This table collects calculated distance to the site's neighbours, density of states near the Fermi level and substitution energy for 11 iridium-doped crystals, obtained with HSE06 in the unnamed code.

```
crystal      crystal structure                      defect  mean distance to neighbours (Å)  DOS within 0.4 eV of the Fermi level (states/eV per atom)  substitution energy (eV)
TiCo2              cubic Laves  Ir-doped, cell of 24 atoms                           2.3998                                                      0.889                     -1.42
Ti                         hcp  Ir-doped, cell of 36 atoms                           2.8605                                                      0.746                     -1.09
Ru                         hcp  Ir-doped, cell of 36 atoms                           2.6630                                                      0.604                     -0.22
AgPt3               Cu3Au type  Ir-doped, cell of 32 atoms                           2.7745                                                      0.598                      0.72
AlRu                 CsCl type  Ir-doped, cell of 32 atoms                           2.5669                                                      0.513                      1.81
Hf4Co7Ge6                Im-3m  Ir-doped, cell of 34 atoms                           2.5423                                                      0.350                     -1.84
Al2Pt             antifluorite  Ir-doped, cell of 24 atoms                           2.5233                                                      0.345                      0.64
Al6CoRh2Ru3               Cmmm  Ir-doped, cell of 48 atoms                           2.5948                                                      0.268                     -1.72
CoSi2                 fluorite  Ir-doped, cell of 24 atoms                           2.4241                                                      0.263                     -0.64
TiPt3               Cu3Au type  Ir-doped, cell of 32 atoms                           2.7424                                                      0.263                      0.08
AlPt                     P2_13  Ir-doped, cell of 32 atoms                           2.5777                                                      0.241                      0.77
```

- Across the table, knowing the substitution energy of a crystal says little about its density of states near the Fermi level.
- The substitution energy ranges from -1.84 eV for Ir-doped Hf4Co7Ge6 to 1.81 eV for Ir-doped AlRu.
- For the 4 crystals that contain cobalt, the mean substitution energy comes to -1.41 eV. The remaining crystals average 0.39 eV.

The energies listed are for neutral defects, where atoms are exchanged with the pure elements.